The change in volume per atom, substitution energy and maximum gap near the Fermi level given here for 10 phosphorus-doped crystals were obtained by calculation, using r2SCAN+D3(BJ) as implemented in the unnamed code.

| crystal | crystal structure | defect | change in volume (%) | substitution energy (eV) | max. gap near the Fermi level (eV) |
|---|---|---|---|---|---|
| GeO2 | P4_2/mnm | P-doped, cell of 48 atoms | 0.28 | 1.946 | 2.3 |
| SnS2 | CdI2 type | P-doped, +1.6% biaxial strain in the (0001) plane, cell of 27 atoms | −2.83 | 2.369 | 1.1 |
| Si2SnC3 | Cm | P-doped, cell of 24 atoms | −0.69 | 2.086 | 1.0 |
| WS2 | R3m | P-doped, cell of 36 atoms | −0.86 | 1.858 | 1.0 |
| MoTe4Br | P-1 | P-doped, cell of 24 atoms | −2.01 | 1.013 | 0.8 |
| In2SeS | R3m | P-doped, cell of 32 atoms | −0.45 | 2.072 | 0.6 |
| ZrPdSn | half-Heusler | P-doped, cell of 24 atoms | −1.78 | 0.579 | 0.6 |
| Bi2Te2S | R-3m | P-doped, cell of 35 atoms | −2.17 | 1.628 | 0.5 |
| Bi2TeI | R-3m | P-doped, cell of 32 atoms | −2.70 | 0.994 | 0.5 |
| InSbTe2S | R3m | P-doped, cell of 35 atoms | −1.72 | 0.796 | 0.4 |

Of all crystals in the table, P-doped GeO2 has the largest maximum gap near the Fermi level (2.3 eV) and P-doped InSbTe2S the smallest (0.4 eV). In most cases, a crystal whose maximum gap near the Fermi level is larger also has a substitution energy that is higher, although there are exceptions. P-doped GeO2 and P-doped Si2SnC3 go against this tendency. The maximum gap near the Fermi level of P-doped GeO2 (2.3 eV) is larger than that of P-doped Si2SnC3 (1.0 eV), yet its substitution energy (1.946 eV) is lower than the substitution energy of P-doped Si2SnC3 (2.086 eV).

All defects are treated as neutral. Their energies refer to atoms exchanged with the pure elements.